For 10 crystals of space group Pm-3, the density, lattice parameter a and formation energy were calculated at the LDA level in GPAW 26.7.0. The results are tabulated below. The mean atomic mass column was taken from the formula, not from the calculations.

```
crystal  density (g/cm³)  a (Å)  formation energy (eV/atom)  mean atomic mass (u)
Nb6InCd             9.29   5.20                        0.05                    98
IrW7               20.10   4.96                        0.01                   185
IrMo7              11.98   4.93                       -0.03                   108
Nb6SnPb            10.23   5.23                       -0.10                   110
Ta7Ir              17.90   5.13                       -0.22                   182
AlGaMo6             9.60   4.88                       -0.24                    84
AlMo6Ge             9.66   4.88                       -0.25                    84
Nb6GaGe             8.92   5.07                       -0.28                    87
Nb6AuPt            11.80   5.11                       -0.29                   119
Mo6SiGe             9.86   4.85                       -0.30                    85
```

In most cases, the crystals with the higher mean atomic mass also showed the higher density. Nb6GaGe and AlMo6Ge went against this trend. Nb6GaGe had the higher mean atomic mass of the two (87 u against 84 u), yet its density was lower: 8.92 g/cm³ against 9.66 g/cm³. The lower density of Nb6GaGe compared with AlMo6Ge came from its volume per atom of 16.28 Å³, against 14.52 Å³. Density equals mean atomic mass divided by volume per atom, so the larger volume outweighed the heavier atoms of Nb6GaGe. Another departure from the tendency was recorded for Nb6InCd against Mo6SiGe. Although Nb6InCd had the higher mean atomic mass of the two (98 u versus 85 u), its density was lower than that of Mo6SiGe (9.29 g/cm³ versus 9.86 g/cm³). The density ranking was explained by volume. Nb6InCd had heavier atoms than Mo6SiGe but each occupied more space (17.54 Å³ against 14.25 Å³), and density is mean atomic mass over volume per atom. Of the entries, 3 contain iridium. Their mean density was 16.66 g/cm³, against 9.91 g/cm³ for the others.

Volumes from LDA tended to be a little too small, so the densities came out slightly high.